**Computed values for crystals that contain calcium: formation energy and Young's modulus**

What follows is a table of 6 crystals that contain calcium. The formation energy and Young's modulus given for each were calculated in UPET with PET-OMat-S+D3(BJ).

```
crystal,structure,formation energy (eV/atom),Young's modulus (GPa)
Cs2Ca2BrCl5,I4/mmm,-2.5336,35
CaMgBr2Cl2,Cm,-2.2212,25
CaCdCl4,C2/m,-2.0091,24
CaCdBr4,C2/m,-1.7220,21
CaCdI4,P2/m,-1.4023,19
CaCdI4,C2/m,-1.4014,17
```

The formation energy spans a range from −2.5336 eV/atom for Cs2Ca2BrCl5 up to −1.4014 eV/atom for CaCdI4 (C2/m). Ranking the crystals by Young's modulus gives the ranking by formation energy turned upside down, entry for entry. If we separate the 3 crystals that contain chlorine from the rest, the mean formation energy is −2.2546 eV/atom in the first group and −1.5086 eV/atom in the second.